### Effective hole mass, effective electron mass and band gap of crystals of four elements

In this experiment 10 crystals of four elements were calculated with PBEsol+U in SIESTA, and their effective hole mass, effective electron mass and band gap are set out below. Geometries were taken from a prior relaxation with r2SCAN. Mean atomic masses were obtained from the formulae rather than computed.

<table>
<tr><th>crystal</th><th>structure</th><th>hole mass (mₑ)</th><th>mean atomic mass (u)</th><th>electron mass (mₑ)</th><th>band gap (eV)</th></tr>
<tr><td>CaMnSbF</td><td>P4/nmm</td><td>0.489</td><td>58.94</td><td>1.38</td><td>0.8</td></tr>
<tr><td>Mg4HfTiS8</td><td>P222_1</td><td>0.770</td><td>41.43</td><td>0.92</td><td>1.2</td></tr>
<tr><td>Mg4HfTiSe8</td><td>P222_1</td><td>0.544</td><td>68.24</td><td>0.86</td><td>0.9</td></tr>
<tr><td>SrTi3Pb2O9</td><td>Amm2</td><td>0.728</td><td>52.64</td><td>0.81</td><td>2.4</td></tr>
<tr><td>TiSiGe2O8</td><td>Pmmn</td><td>1.452</td><td>29.10</td><td>0.80</td><td>2.0</td></tr>
<tr><td>TaNbV2O10</td><td>Pm</td><td>2.005</td><td>38.27</td><td>0.76</td><td>0.8</td></tr>
<tr><td>CuAgSb2O4</td><td>Pmn2_1</td><td>3.033</td><td>59.87</td><td>0.75</td><td>0.4</td></tr>
<tr><td>Ca3HfTiO7</td><td>I4mm</td><td>1.317</td><td>38.22</td><td>0.74</td><td>2.2</td></tr>
<tr><td>SrCa2Ti3O9</td><td>Amm2</td><td>1.178</td><td>30.36</td><td>0.73</td><td>2.4</td></tr>
<tr><td>TaNbAs2O10</td><td>Pm</td><td>1.709</td><td>41.69</td><td>0.37</td><td>0.5</td></tr>
</table>

- The effective electron mass ranges from 0.37 mₑ for TaNbAs2O10 to 1.38 mₑ for CaMnSbF.
- Sorting the table by effective electron mass shows the effective hole mass decreasing for the most part.
- An exception is TaNbV2O10: its effective electron mass is larger than that of SrCa2Ti3O9 (0.76 mₑ against 0.73 mₑ), yet its effective hole mass is larger (2.005 mₑ against 1.178 mₑ).
- Another exception is found for CuAgSb2O4 and TaNbAs2O10. The effective electron mass of CuAgSb2O4 (0.75 mₑ) is larger than that of TaNbAs2O10 (0.37 mₑ), whereas the effective hole mass of CuAgSb2O4, at 3.033 mₑ, is larger than the 1.709 mₑ obtained for TaNbAs2O10.
- Similar values of effective electron mass need not imply similar values of effective hole mass: TaNbV2O10 and CuAgSb2O4 have 0.76 mₑ and 0.75 mₑ, but 2.005 mₑ and 3.033 mₑ.